Each row of the table is one of 7 crystals of three elements, and the columns give the density, Fermi velocity and volume per atom. These values were obtained by calculation with PBEsol in VASP.

```
crystal  structure  density (g/cm³)  mean Fermi velocity (×10⁵ m/s)  volume per atom (Å³)
LaMnAl2     P4/mmm             5.79                            2.67                 17.76
KLaH2        P-3m1             3.84                            2.79                 19.44
Ni2AsBr      P-6m2             7.18                            3.33                 15.74
Cu2IN           C2             5.76                            3.37                 19.31
Hf2CN        P-3m1            13.46                            5.51                 11.82
InNi2Cu      F-43m             9.55                            5.73                 12.85
Ag2SeS        R-3m             7.33                            7.20                 18.52
```

Sort the rows by volume per atom and the density mostly drops as you go, so a larger volume per atom usually means a lower density. Not every pair follows this rule. Ag2SeS has a larger volume per atom than LaMnAl2 (18.52 Å³ against 17.76 Å³), yet its density is higher: 7.33 g/cm³ against 5.79 g/cm³.

Although Ag2SeS has the larger volume per atom, it is the denser of the two. This is because the mean atomic mass of Ag2SeS is 81.69 u, compared with 61.95 u for LaMnAl2. The highest density belongs to Hf2CN (13.46 g/cm³), the lowest to KLaH2 (3.84 g/cm³).